We begin with a table of 9 crystals of space group Amm2 that contain molybdenum, giving the lattice parameter a and density of states near the Fermi level of each as calculated with r2SCAN in the unnamed program.

| crystal | a (Å) | DOS within 0.2 eV of the Fermi level (states/eV per atom) |
|---|---|---|
| ZrW2MoN2 | 2.979 | 0.56 |
| Mo6BC3 | 2.979 | 0.54 |
| ZrMo3CN3 | 3.018 | 0.50 |
| Hf2TiMoN2 | 3.160 | 0.48 |
| Ti2Pd3MoGe3 | 3.767 | 0.71 |
| WMoO5 | 3.782 | 0.29 |
| TiAl4Mo | 3.912 | 0.56 |
| Ni5RhMo2 | 4.262 | 0.74 |
| WMoSi2Ge2 | 4.616 | 0.09 |

The density of states near the Fermi level does not follow the lattice parameter a in any obvious way here. Averaged over the 3 crystals that contain tungsten, the density of states near the Fermi level comes to 0.31 states/eV per atom, compared with 0.59 states/eV per atom for the rest. No crystal in the table exceeds the density of states near the Fermi level of Ni5RhMo2, which is 0.74 states/eV per atom, and none falls below that of WMoSi2Ge2, which is 0.09 states/eV per atom.